The table below lists the band gaps of 12 crystals of space group R-3m, calculated with r2SCANh in VASP 6.6.1. The geometries had been optimized with r2SCAN prior to the calculations reported here. The mean atomic mass requires no calculation, since it is determined by the formula alone.

```
crystal    band gap (eV)  mean atomic mass (u)
ZrHfO4             4.861                  55.6
CaHgO2             3.494                  68.2
Mg2ZnCdO4          3.260                  36.3
MgHgO2             3.051                  64.2
ZrTiO4             2.805                  33.8
ZrSiO4             2.728                  30.6
YTlS2              2.226                  89.4
CdHgO2             1.559                  86.2
TlBiS2             1.103                 119.4
Pb2SeS             1.031                 131.4
TlAsS2             0.781                  85.9
TlSbS2             0.689                  97.6
```

In general, a larger band gap goes with a lower mean atomic mass, although the trend is not strict. The comparison of CaHgO2 with ZrSiO4 departs from the trend: the band gap is 3.494 eV for CaHgO2 and 2.728 eV for ZrSiO4, but the mean atomic mass is 68.2 u and 30.6 u, so CaHgO2 has the higher value. In the series TlAsS2 0.781 eV, TlSbS2 0.689 eV, TlBiS2 1.103 eV, one element is replaced by the next heavier member of its group, but the band gap does not change in one direction throughout. Averaged over the 5 crystals that contain sulfur, the band gap is 1.166 eV. For the remaining crystals the mean is 3.108 eV. Among these crystals, ZrHfO4 has the largest band gap, at 4.861 eV, and TlSbS2 the smallest, at 0.689 eV.